Calculated work function and mean nearest-neighbour distance of films with (100) faces

The values in this table come from r2SCAN calculations in the unnamed plane-wave code and cover the work function and mean nearest-neighbour distance of 9 films with (100) faces.

<table>
<tr><th>crystal</th><th>crystal structure</th><th>film</th><th>work function (eV)</th><th>mean nearest-neighbour distance (Å)</th></tr>
<tr><td>Th2Ga(100)</td><td>I4/mcm</td><td>11.2 Å</td><td>2.800</td><td>3.063</td></tr>
<tr><td>AlCuAg(100)</td><td>I4mm</td><td>11.0 Å</td><td>4.227</td><td>2.563</td></tr>
<tr><td>Ru2SiGe(100)</td><td>P2_1</td><td>9.6 Å</td><td>4.628</td><td>2.431</td></tr>
<tr><td>CaCo2Si2(100)</td><td>I4/mmm</td><td>5.8 Å</td><td>4.086</td><td>2.373</td></tr>
<tr><td>VWN2(100)</td><td>Imm2</td><td>9.8 Å</td><td>4.559</td><td>2.060</td></tr>
<tr><td>Ti3MnB2C2(100)</td><td>–</td><td>9 Å, Mn at the surface</td><td>4.349</td><td>1.968</td></tr>
<tr><td>RuWO4(100)</td><td>Cmmm</td><td>13.6 Å</td><td>5.814</td><td>1.911</td></tr>
<tr><td>TiWO4(100)</td><td>Cmmm</td><td>13.3 Å</td><td>4.754</td><td>1.910</td></tr>
<tr><td>RuB2(100)</td><td>Pmmn</td><td>10.0 Å</td><td>5.003</td><td>1.898</td></tr>
</table>

The mean nearest-neighbour distance ranges from 1.898 Å for RuB2(100) to 3.063 Å for Th2Ga(100). The table shows a tendency for the mean nearest-neighbour distance to decrease as the work function increases. Counter to this tendency, the mean nearest-neighbour distance of Ru2SiGe(100) (2.431 Å) is larger than that of Ti3MnB2C2(100) (1.968 Å), even though the work function of Ru2SiGe(100) is larger (4.628 eV vs 4.349 eV).